## Mean nearest-neighbour distance and work function of films that contain palladium

We calculated the mean nearest-neighbour distance and work function of 6 films that contain palladium with PBEsol, running the calculations in GPAW. The table gathers the results.

| crystal | crystal structure | film | mean nearest-neighbour distance (Å) | work function (eV) |
|---|---|---|---|---|
| AlPd(110) | CsCl type | 6.5 Å | 2.5890 | 4.77 |
| Zn2PdPt(010) | Cmcm | 8.1 Å | 2.5972 | 4.67 |
| ZnAl2AgPd2(110) | – | 8 Å, Ag at the surface | 2.5119 | 4.43 |
| PdBi(10-10) | NiAs type | 7.4 Å | 2.7749 | 4.38 |
| AuPdSn2(11-20) | P-3m1 | 6.2 Å | 2.6847 | 4.27 |
| LuHfInPd2(100) | – | 8 Å, Hf at the surface | 2.7571 | 4.03 |

- Scanning the mean nearest-neighbour distance column, you will find the largest value for PdBi(10-10), at 2.7749 Å, and the smallest for ZnAl2AgPd2(110), at 2.5119 Å.
- A crystal with a larger work function will, more often than not, have a smaller mean nearest-neighbour distance.
- Not every pair follows this rule. AlPd(110) has a larger work function than ZnAl2AgPd2(110) (4.77 eV against 4.43 eV), yet its mean nearest-neighbour distance is larger: 2.5890 Å against 2.5119 Å.